Calculated band gap, density, net spin moment per atom and mean nearest-neighbour distance are given for 7 crystals that contain zinc. The calculations used LDA and were run in VASP 6.6.1.

```
crystal                band gap (eV)  density (g/cm³)  net moment per atom (μB)  mean nearest-neighbour distance (Å)
ZnCo2Au (C2/m)                 0.000           12.694                      0.67                                 2.50
TiZnAu6 (P4/mmm)               0.000           16.582                      0.00                                 2.80
TiMnZn2O6 (P4/mmm)             0.000            5.405                      0.30                                 1.97
Mg2Zn4CdCuO8 (Pm)              0.000            5.380                      0.06                                 1.95
MnZn6Be6FeCo2 (I-42m)          0.000            6.860                      0.21                                 2.38
Zn2Co4AgAu (P2/m)              0.000           11.313                      0.66                                 2.49
PrZnSbO (P4/nmm)               0.000            7.500                      0.50                                 2.49
```

In this table the mean nearest-neighbour distance is largest for TiZnAu6 and smallest for Mg2Zn4CdCuO8, with values of 2.80 Å and 1.95 Å. The density and the mean nearest-neighbour distance broadly rise together: a higher density usually comes with a larger mean nearest-neighbour distance.